Density of states near the Fermi level and distance to the site's neighbours for a set of point defects in crystals that contain aluminium

The following table gives the calculated density of states near the Fermi level and distance to the site's neighbours for each of 16 point defects in crystals that contain aluminium. All values were obtained with PBEsol in the unnamed plane-wave code.

```
crystal,crystal structure,defect,DOS within 0.4 eV of the Fermi level (states/eV per atom),mean distance to neighbours (Å)
Ti2Al3Co,Pmm2,8.33% Ga,0.797,2.664
AlRu,CsCl type,"Sb-doped, cell of 32 atoms",0.610,2.770
AlCo,CsCl type,"Si-doped, cell of 32 atoms",0.561,2.390
Nb2AlMo2C3,P6_3/mmc,4.17% P,0.484,2.353
ScAl2,cubic Laves,25% Hf,0.472,3.130
Ti2AlN,P6_3/mmc,12.5% Si,0.433,2.857
TiAl3,I4/mmm,4.17% Hg,0.420,2.810
Al,I4/mmm,"Be-doped, cell of 36 atoms",0.372,2.775
Nb2AlC,P6_3/mmc,12.5% Sn,0.364,2.999
Ti3Ta3Al2C4,P3m1,8.33% Ag,0.364,2.436
AlCo2Si2,P-3m1,"Cu-doped, cell of 30 atoms",0.277,2.507
Al3Cu2,P-3m1,"Ga-doped, cell of 30 atoms",0.270,2.495
AlPd,P2_13,"Pt-doped, cell of 32 atoms",0.270,2.781
AlCu,C2/m,"Si-doped, cell of 30 atoms",0.208,2.656
Al5Mo,P6_322,"Sn-doped, cell of 36 atoms",0.204,2.840
LiAlSi,P4/nmm,12.5% Cd,0.197,2.854
```

No consistent connection between the distance to the site's neighbours and the density of states near the Fermi level can be discerned in these data. With distances to the site's neighbours of 2.664 Å and 2.656 Å, Ti2Al3Co with 8.33% Ga and Si-doped AlCu are almost alike in this respect, yet the density of states near the Fermi level is 0.797 states/eV per atom for the one and 0.208 states/eV per atom for the other.